Antimony-doped crystals: distance to the site's neighbours, change in volume per atom, substitution energy and density of states near the Fermi level

This table holds calculated distance to the site's neighbours, change in volume per atom, substitution energy and density of states near the Fermi level for 14 antimony-doped crystals. The method was HSE06, run in the unnamed plane-wave code.

```
crystal      crystal structure                      defect  mean distance to neighbours (Å)  change in volume (%)  substitution energy (eV)  DOS within 0.4 eV of the Fermi level (states/eV per atom)
NbCr2              cubic Laves  Sb-doped, cell of 24 atoms                            2.614                   2.7                    −1.409                                                       0.61
Nb3Sn                    Pm-3n  Sb-doped, cell of 32 atoms                            2.937                  −0.2                    −0.716                                                       0.93
LaNiAuSn2                 Cmme  Sb-doped, cell of 30 atoms                            2.752                   0.0                    −0.256                                                       0.31
Zr3Ti3SiGe2              P-62m  Sb-doped, cell of 54 atoms                            2.870                   0.7                    −0.021                                                       0.44
GeSn2Te4                   P-1  Sb-doped, cell of 35 atoms                            3.060                   0.4                     0.290                                                       0.31
Zr5Si3                P6_3/mcm  Sb-doped, cell of 48 atoms                            2.991                   0.9                     0.369                                                       0.38
PtSn2                 fluorite  Sb-doped, cell of 24 atoms                            2.824                   0.2                     0.426                                                       0.31
InP                  rock salt  Sb-doped, cell of 32 atoms                            2.909                   2.2                     0.474                                                       0.39
Pd2Si                    P-62m  Sb-doped, cell of 27 atoms                            2.708                   2.5                     0.531                                                       0.14
Hf3Si2                  P4/mbm  Sb-doped, cell of 30 atoms                            2.841                   1.7                     0.937                                                       0.48
MoP2                    Cmc2_1  Sb-doped, cell of 36 atoms                            2.385                   1.9                     1.670                                                       0.12
CoSi2                 fluorite  Sb-doped, cell of 24 atoms                            2.645                   7.2                     3.739                                                       0.16
CoPtO2                    R-3m  Sb-doped, cell of 28 atoms                            1.986                   5.2                     4.344                                                       0.33
Nb3S4                   P6_3/m  Sb-doped, cell of 28 atoms                            2.833                   4.9                     4.374                                                       0.14
```

The substitution energy ranges from −1.409 eV for Sb-doped NbCr2 to 4.374 eV for Sb-doped Nb3S4. Compare the change in volume per atom with the substitution energy. In most cases the crystal whose change in volume per atom is larger also has the higher substitution energy. Compare Sb-doped NbCr2 and Sb-doped PtSn2. Sb-doped NbCr2 has the larger change in volume per atom, 2.7 % against 0.2 %. But its substitution energy, −1.409 eV, is lower than the 0.426 eV of Sb-doped PtSn2. We treat neutral defects only. Their energies refer to exchange of atoms with the pure elements.